Table of density of states near the Fermi level, maximum atomic spin moment, density and mean nearest-neighbour distance: crystals of space group Cmcm

The table lists density of states near the Fermi level, maximum atomic spin moment, density and mean nearest-neighbour distance for 8 crystals of space group Cmcm. All values were calculated with PBEsol in Quantum ESPRESSO.

| crystal | DOS within 0.2 eV of the Fermi level (states/eV per atom) | max. spin moment of an atom (μB) | density (g/cm³) | mean nearest-neighbour distance (Å) |
|---|---|---|---|---|
| Co | 1.0 | 1.7 | 8.901 | 2.37 |
| Fe2CoNi | 0.9 | 2.7 | 8.700 | 2.39 |
| FeB | 0.8 | 1.2 | 7.151 | 1.96 |
| NaFeF3 | 0.7 | 3.4 | 3.937 | 2.11 |
| MnB | 0.6 | 1.6 | 6.767 | 1.97 |
| CaIrO3 | 0.6 | 0.2 | 8.347 | 2.06 |
| LaMnSi2 | 0.4 | 1.8 | 5.778 | 2.54 |
| TiFeO3 | 0.4 | 3.4 | 5.302 | 1.99 |

As a rule, where the density is higher, the density of states near the Fermi level is higher too. LaMnSi2 and NaFeF3 go against this. LaMnSi2 has the higher density (5.778 g/cm³ against 3.937 g/cm³), yet its density of states near the Fermi level is lower: 0.4 states/eV per atom against 0.7 states/eV per atom.